**Overview of the formation energy and volume per atom of crystals of space group P6_3/mmc**

I computed the formation energy and volume per atom of 8 crystals of space group P6_3/mmc at the vdW-DF-cx level with SIESTA 5.4.2, and the table below summarizes the values. The mean atomic mass in the table is not a result of the calculations but follows directly from the chemical formula.

| crystal | formation energy (eV/atom) | volume per atom (Å³) | mean atomic mass (u) |
|---|---|---|---|
| MgCuSb | -0.0608 | 20.3 | 69.9 |
| Na2MgHg | -0.1949 | 25.2 | 67.7 |
| SrCuSb | -0.7148 | 25.3 | 91.0 |
| CaCuSb | -0.6654 | 22.7 | 75.1 |
| BaCuSb | -0.7079 | 28.2 | 107.5 |
| PtSe2 | 0.0575 | 20.9 | 117.7 |
| CsNiCl3 | -1.4984 | 25.6 | 59.6 |
| HfW3C2 | 0.0899 | 13.3 | 125.7 |

As a rule, though with some exceptions, I find a smaller volume per atom for crystals whose formation energy is higher. The tendency does not hold for Na2MgHg and CaCuSb. The formation energy of Na2MgHg is higher (-0.1949 eV/atom, against -0.6654 eV/atom for CaCuSb). Its volume per atom is larger (25.2 Å³, against 22.7 Å³).